**Calculated mean nearest-neighbour distance, effective hole mass and density of crystals that contain cadmium**

Calculations with PBE+D3(BJ) in SIESTA give the mean nearest-neighbour distance, effective hole mass and density for the 11 crystals that contain cadmium in the table below.

| crystal | structure | mean nearest-neighbour distance (Å) | hole mass (mₑ) | density (g/cm³) |
|---|---|---|---|---|
| MgZnCdS3 | Cmc2_1 | 2.42 | 0.58 | 3.648 |
| MgZn2CdS4 | P3m1 | 2.39 | 0.54 | 3.741 |
| Cs2CdCl2F2 | I4/mmm | 2.49 | 0.83 | 3.973 |
| Mg4CdTe5 | R3m | 2.80 | 0.40 | 4.147 |
| Zn5Cd3S8 | Pm | 2.36 | 0.46 | 4.483 |
| Zn5Cd2HgS8 | Pm | 2.36 | 0.43 | 4.902 |
| Cd4SeS3 | P3m1 | 2.54 | 0.34 | 5.056 |
| MgZn2CdO4 | Pm | 2.01 | 0.56 | 5.234 |
| Zn5CdHg2S8 | Pm | 2.36 | 0.39 | 5.320 |
| Cd7Se6S | Imm2 | 2.62 | 0.19 | 5.422 |
| Cd6Te4SeS | C222 | 2.70 | 0.17 | 5.599 |

The effective hole mass is largest for Cs2CdCl2F2, at 0.83 mₑ, and smallest for Cd6Te4SeS, at 0.17 mₑ. The effective hole mass and the density tend to move in opposite directions: crystals with a larger effective hole mass usually have a lower density. MgZn2CdO4 and Mg4CdTe5 go against the tendency. Although the effective hole mass of MgZn2CdO4 is larger (0.56 mₑ versus 0.40 mₑ), its density is higher than that of Mg4CdTe5 (5.234 g/cm³ versus 4.147 g/cm³). Averaged over the 3 crystals that contain selenium, the effective hole mass is 0.23 mₑ, compared with 0.52 mₑ for the remaining crystals.